For 9 crystals of space group Pm that contain oxygen, the formation energy and band gap were calculated with PBE+D3(BJ), using GPAW, and are collected in the table that follows.

```
crystal,formation energy (eV/atom),band gap (eV)
Nb2SbAsO8,-1.9888,2.371
CrWO6,-1.8123,1.908
CrMoO6,-1.7450,1.988
MgCdSn2O4,-1.4826,0.550
MgSn5O6,-1.4210,0.906
CdSn5O6,-1.2506,0.000
SnPb3O4,-1.1778,1.572
CrTeO6,-1.0721,0.852
CuSnO2,-0.7799,0.000
```

In most cases, the crystals whose band gap is larger are those whose formation energy is lower. Consider, as a counterexample, SnPb3O4 and MgCdSn2O4. The band gap is 1.572 eV for SnPb3O4 and 0.550 eV for MgCdSn2O4, whereas the formation energy is -1.1778 eV/atom and -1.4826 eV/atom, so the formation energy of SnPb3O4 is higher despite its larger band gap. Consider, too, CrTeO6 and CdSn5O6. Here CrTeO6 has the larger band gap, 0.852 eV against 0.000 eV, while its formation energy of -1.0721 eV/atom is higher than that of CdSn5O6 (-1.2506 eV/atom).

As a rule, PBE+D3(BJ) underestimates band gaps in comparison with measurement.